### Computed maximum gap near the Fermi level, distance to the site's neighbours and change in volume per atom across point defects in crystals that contain zinc

Listed are 11 point defects in crystals that contain zinc together with their maximum gap near the Fermi level, distance to the site's neighbours and change in volume per atom. The numbers come from calculations with PBE, run in GPAW 26.7.0.

| crystal | crystal structure | defect | max. gap near the Fermi level (eV) | mean distance to neighbours (Å) | change in volume (%) |
|---|---|---|---|---|---|
| HfZnF6 | Fm-3m | Cr-doped, cell of 32 atoms | 3.765 | 2.072 | 0.994 |
| MgZnGe2O6 | R3 | In-doped, cell of 40 atoms | 2.260 | 2.205 | 3.443 |
| Zn3Cd2Se2S3 | R3m | P-doped, cell of 30 atoms | 0.986 | 2.361 | 0.126 |
| ZnSe | zinc blende | Al-doped, cell of 32 atoms | 1.109 | 2.458 | 1.776 |
| Zn2TeS | R3m | Se-doped, cell of 28 atoms | 0.346 | 2.536 | 0.983 |
| ZnCd2SeS2 | Imm2 | 25% In | 0.543 | 2.630 | 3.156 |
| ZnTe | zinc blende | 12.5% Al | 0.939 | 2.726 | 2.831 |
| Zn6Te5S | Cm | Cd-doped, cell of 36 atoms | 0.780 | 2.815 | 1.157 |
| Zn3CdSe4 | Pmm2 | I-doped, +1.2% biaxial strain in the (100) plane, cell of 32 atoms | 0.808 | 2.889 | 2.128 |
| Zn3Se2S | P6_3mc | 25% I | 0.612 | 2.907 | 7.777 |
| Li2ZnCdP2 | R3m | 25% Bi | 0.257 | 2.994 | 4.474 |

There is a general tendency for a larger distance to the site's neighbours to go with a smaller maximum gap near the Fermi level. Do not expect it to hold for every pair. Compare I-doped Zn3CdSe4 with Se-doped Zn2TeS. The distance to the site's neighbours is 2.889 Å for I-doped Zn3CdSe4 and 2.536 Å for Se-doped Zn2TeS, so I-doped Zn3CdSe4 has the larger distance to the site's neighbours. Even so, its maximum gap near the Fermi level is larger: 0.808 eV against 0.346 eV.